Formation energy, density, density of states near the Fermi level and mean nearest-neighbour distance computed for crystals of space group Pmn2_1

The table below gives the formation energy, density, density of states near the Fermi level and mean nearest-neighbour distance of 8 crystals of space group Pmn2_1. All values come from PBEsol calculations carried out in VASP.

<table>
<tr><th>crystal</th><th>formation energy (eV/atom)</th><th>density (g/cm³)</th><th>DOS within 0.2 eV of the Fermi level (states/eV per atom)</th><th>mean nearest-neighbour distance (Å)</th></tr>
<tr><td>InPd2Sb</td><td>-0.49</td><td>9.8</td><td>0.27</td><td>2.6650</td></tr>
<tr><td>LaTiSi2</td><td>-0.66</td><td>5.3</td><td>0.68</td><td>2.6120</td></tr>
<tr><td>TiNiSiGe</td><td>-0.49</td><td>6.4</td><td>0.33</td><td>2.4095</td></tr>
<tr><td>CoSbS</td><td>-0.46</td><td>7.2</td><td>0.19</td><td>2.3125</td></tr>
<tr><td>AgGaS2</td><td>-0.43</td><td>4.7</td><td>0.03</td><td>2.2904</td></tr>
<tr><td>ScTaB2</td><td>-0.67</td><td>8.7</td><td>0.51</td><td>2.1401</td></tr>
<tr><td>HgSnB2C</td><td>0.62</td><td>7.5</td><td>0.27</td><td>2.0014</td></tr>
<tr><td>GaBSbN</td><td>0.01</td><td>6.1</td><td>0.10</td><td>1.8428</td></tr>
</table>

On the whole, the formation energy falls as the density of states near the Fermi level rises, although the trend admits exceptions. One exception concerns HgSnB2C and AgGaS2: HgSnB2C has the higher density of states near the Fermi level, 0.27 states/eV per atom compared with 0.03 states/eV per atom, but its formation energy, 0.62 eV/atom, is higher than the -0.43 eV/atom of AgGaS2. Among these crystals, LaTiSi2 has the highest density of states near the Fermi level, 0.68 states/eV per atom, and AgGaS2 the lowest, 0.03 states/eV per atom.